A table of crystals that contain carbon: volume per atom and density

Using BLYP+D3(BJ) in the unnamed plane-wave code, we calculated the volume per atom and density of 6 crystals that contain carbon, and the results are collected in the table below. The figure for mean atomic mass is no product of the calculations: the formula fixes it.

```
crystal           volume per atom (Å³)  mean atomic mass (u)  density (g/cm³)
TiC (rock salt)                   9.83                 29.94             5.06
SiC (P6_3mc)                     10.24                 20.05             3.25
WC (rock salt)                   10.40                 97.93            15.63
HfC (rock salt)                  12.37                 95.25            12.79
ZrC (rock salt)                  12.78                 51.62             6.71
Ta2C (CdI2 type)                 13.55                124.64            15.27
```

No crystal in the table has a density above that of WC, which comes to 15.63 g/cm³, and none falls below that of SiC, at 3.25 g/cm³. A higher density tends to go with a higher mean atomic mass in this table.

The comparison of WC with Ta2C goes against the trend. With 15.63 g/cm³ to 15.27 g/cm³, WC has the higher density, but with 97.93 u to 124.64 u, its mean atomic mass is the lower of the two. Density is simply mean atomic mass over volume per atom. If the mass is given in u and the volume in Å³, multiplying their ratio by 1.6605 yields grams per cubic centimetre. The series TiC 5.06 g/cm³, ZrC 6.71 g/cm³, HfC 12.79 g/cm³ shows the density increasing steadily as one element is swapped for the next one down its group.